**Crystals that contain sodium: effective electron mass and band gap**

For 6 crystals that contain sodium I ran LAK calculations in VASP. The table shows the resulting effective electron mass and band gap. The crystal structures come from a prior PBEsol relaxation. The mean atomic mass in the table is taken from the formula and is not a calculation result.

```
crystal    structure  electron mass (mₑ)  band gap (eV)  mean atomic mass (u)
Na2Zn2CS        P4mm                0.20            1.5                 36.80
K3NaCr2O8      P-3m1                5.16            3.3                 26.59
NaBiS2          Cmmm                0.17            1.6                 74.02
NaLiAsPN4        I-4                0.54            4.9                 23.98
NaLi7O4           Cm                0.73            5.3                 11.30
Na8TiSiO8         P1                0.53            3.8                 21.55
```

The band gap and the mean atomic mass run against each other fairly well: a larger band gap mostly means a lower mean atomic mass, with some exceptions. I'd point to NaBiS2 and Na2Zn2CS as one exception. The band gap is 1.6 eV for NaBiS2 and 1.5 eV for Na2Zn2CS, while the mean atomic mass is 74.02 u for NaBiS2 and 36.80 u for Na2Zn2CS, so the mean atomic mass of NaBiS2 is higher despite its larger band gap. Of all the entries, NaLi7O4 comes out with the largest band gap (5.3 eV), while the smallest band gap belongs to Na2Zn2CS (1.5 eV). Taking only the 3 crystals that contain oxygen, the average band gap is 4.1 eV. The remaining crystals average 2.7 eV.